Table of shear modulus, transverse speed of sound and lattice parameter a for crystals with the rock-salt structure

Below are calculated shear modulus, transverse speed of sound and lattice parameter a for 9 crystals with the rock-salt structure. Method: PBE, program: VASP. Mean atomic mass comes from the formula alone, not from the calculations.

```
crystal  shear modulus (GPa)  mean atomic mass (u)  transverse speed of sound (km/s)  a (Å)
BaTe                   16.61                   132                               1.8   7.09
LuN                   145.48                    94                               3.5   4.75
EuO                    63.79                    84                               2.7   5.06
SnO                    23.96                    67                               1.9   5.12
LiI                    12.39                    67                               1.7   6.02
LiBr                   16.23                    43                               2.2   5.51
MgS                    52.25                    28                               4.5   5.22
LiCl                   20.59                    21                               3.2   5.14
LiF                    48.30                    13                               4.3   4.06
```

Of all the crystals here, LiI has the lowest shear modulus, 12.39 GPa, and LuN the highest, 145.48 GPa. There is a rough inverse trend. A higher shear modulus usually comes with a smaller lattice parameter a.

Compare EuO and LiF: EuO has a shear modulus of 63.79 GPa and LiF one of 48.30 GPa, so EuO has the higher shear modulus. Its lattice parameter a is larger, though: 5.06 Å for EuO, 4.06 Å for LiF. With only one element changing down its group, the shear modulus goes down step by step: LiF 48.30 GPa, LiCl 20.59 GPa, LiBr 16.23 GPa, LiI 12.39 GPa.